The following table gives the minimum direct gap, volume per atom and formation energy of 12 crystals that contain tin. The values are results of r2SCAN calculations carried out in VASP 6.6.1.

```
crystal,minimum direct gap (eV),volume per atom (Å³),formation energy (eV/atom)
Zr2HfSnO8 (C222),4.71,14.1,-3.296
SnSiO4 (C2),3.67,17.7,-2.219
Sc2Sn2O7 (Fd-3m),3.57,11.8,-2.686
SnSiO4 (R-3m),3.55,22.3,-2.180
TiSnO4 (Pnc2),3.49,11.2,-2.610
Ba2Sn3PbO9 (P4/mmm),2.39,14.0,-2.193
LiSnN (P6_3mc),2.08,15.1,-0.297
MgSnO3 (P4mm),2.00,13.7,-1.951
KLiSn4I10 (I422),1.71,38.7,-0.868
CdSnO3 (Pnma),1.56,12.2,-1.658
Si3Sn2 (C2/m),0.48,25.3,0.119
ZnSnAsP (R3m),0.23,23.9,-0.229
```

Of the crystals in the table, Zr2HfSnO8 has the largest minimum direct gap, at 4.71 eV, and ZnSnAsP the smallest, at 0.23 eV. On the whole, the formation energy is lower where the minimum direct gap is larger. The tendency fails for LiSnN relative to CdSnO3: the minimum direct gap is larger for LiSnN (2.08 eV, as against 1.56 eV), whereas the formation energy is higher (-0.297 eV/atom, as against -1.658 eV/atom). For the 8 crystals that contain oxygen, the mean minimum direct gap comes to 3.12 eV. The remaining crystals average 1.12 eV.